## Reading a table of crystals of space group R-3m: band gap and mean nearest-neighbour distance

For this exercise we take 6 crystals of space group R-3m and tabulate their band gap and mean nearest-neighbour distance. Every value was calculated with rSCAN, using VASP 6.6.1.

| crystal | band gap (eV) | mean nearest-neighbour distance (Å) |
|---|---|---|
| KLaS2 | 3.0 | 2.9973 |
| BaCaS2 | 2.4 | 2.9817 |
| Au | 0.0 | 2.8926 |
| NiCu | 0.0 | 2.4779 |
| NbCrC2 | 0.0 | 2.1525 |
| LiAlO2 | 7.6 | 1.9515 |

The band gap does not follow the mean nearest-neighbour distance in any obvious way here.